Calculated volume per atom and density for a set of crystals of space group Pmm2

For 13 crystals of space group Pmm2, the volume per atom and density listed in the table are results of calculations carried out with VASP 6.6.1 at the PBE level.

| crystal | volume per atom (Å³) | density (g/cm³) |
|---|---|---|
| Mg2BeS3 | 23.66 | 1.799 |
| CsMg3 | 37.89 | 2.255 |
| MgO | 14.19 | 2.358 |
| Zr2S5 | 29.66 | 2.741 |
| Mg2ZnS3 | 19.92 | 2.920 |
| AlGa3P4 | 20.86 | 3.583 |
| Sr2AlO | 25.05 | 3.616 |
| In2SiS | 25.05 | 4.803 |
| ZnCd3Se3S | 27.33 | 5.101 |
| In3Sb | 27.98 | 6.917 |
| TlHg3S2 | 34.21 | 7.040 |
| HfGe3 | 18.38 | 8.952 |
| YRe3 | 17.41 | 15.438 |

MgO has the smallest volume per atom in the table, 14.19 Å³, whereas that of CsMg3, 37.89 Å³, is the largest. Knowing the density of a crystal in this set says little about its volume per atom, since the two vary without any evident pattern. The density of a crystal is the mean atomic mass divided by the volume per atom. With the mass in u and the volume in Å³, multiplying by 1.6605 gives the density in g/cm³.